Crystals with the zinc-blende structure that contain selenium: density and lattice parameter a

The table holds 8 crystals with the zinc-blende structure that contain selenium. It lists their density and lattice parameter a. VASP 6.6.1 was used to compute these with PBEsol. The column for mean atomic mass needs no calculation. It follows directly from the formula.

<table>
<tr><th>crystal</th><th>density (g/cm³)</th><th>mean atomic mass (u)</th><th>a (Å)</th></tr>
<tr><td>CaSe</td><td>2.865</td><td>59.5</td><td>6.51</td></tr>
<tr><td>BeSe</td><td>4.312</td><td>44.0</td><td>5.14</td></tr>
<tr><td>SnSe</td><td>4.452</td><td>98.8</td><td>6.66</td></tr>
<tr><td>CdSe</td><td>5.597</td><td>95.7</td><td>6.09</td></tr>
<tr><td>PbSe</td><td>6.091</td><td>143.1</td><td>6.78</td></tr>
<tr><td>MoSe</td><td>6.665</td><td>87.5</td><td>5.59</td></tr>
<tr><td>HgSe</td><td>7.998</td><td>139.8</td><td>6.15</td></tr>
<tr><td>WSe</td><td>9.964</td><td>131.4</td><td>5.60</td></tr>
</table>

The density mostly grows with the mean atomic mass. A few crystals may break this pattern. An exception: SnSe has a mean atomic mass of 98.8 u, above the 87.5 u of MoSe. Its density, 4.452 g/cm³, is lower than the 6.665 g/cm³ of MoSe. The volume per atom of SnSe is 36.9 Å³. For MoSe it is 21.8 Å³. Density equals mean atomic mass divided by volume per atom. The larger volume outweighs the heavier atoms of SnSe. This is why SnSe is less dense than MoSe. The highest density belongs to WSe, with 9.964 g/cm³. The lowest belongs to CaSe, with 2.865 g/cm³.